# Density of states near the Fermi level and work function for a set of films with (010) faces

The following table gives the calculated density of states near the Fermi level and work function for each of 15 films with (010) faces. All values were obtained with PBE in VASP. All structures entered the calculations in the form obtained from an earlier relaxation with PBEsol.

```
crystal        crystal structure    film  DOS within 0.2 eV of the Fermi level (states/eV per atom)  work function (eV)
TiTaNbC3(010)               Imm2   8.8 Å                                                       0.25                3.64
HfPtSi2(010)              Pmn2_1  22.8 Å                                                       0.36                3.74
ZrGe2(010)                  Cmcm   7.4 Å                                                       0.47                4.02
NiAs2(010)                  Pnnm  11.5 Å                                                       0.49                4.81
NiIrGe2(010)              P2_1/m   7.2 Å                                                       0.56                4.66
TiSi2(010)                  Fddd   6.1 Å                                                       0.61                4.68
PdPtSiGe(010)             P2_1/m   3.6 Å                                                       0.64                4.70
Ca2GaSn(010)                Amm2   4.5 Å                                                       0.67                2.12
HfTiN(010)                  Cmmm  15.0 Å                                                       0.75                3.55
HfTi3N2(010)                Amm2  10.4 Å                                                       0.75                3.57
TiPtSi2(010)              P2_1/m   7.4 Å                                                       0.79                4.39
ZrTiSi4(010)                Amm2   5.4 Å                                                       0.82                4.37
Ti2SiGe(010)                C2/m   7.3 Å                                                       0.83                3.97
TiMoSi2(010)               P-6m2   8.8 Å                                                       0.83                3.67
AgW3(010)                   Cmmm   4.4 Å                                                       1.04                4.50
```

No consistent connection between the density of states near the Fermi level and the work function can be discerned in these data.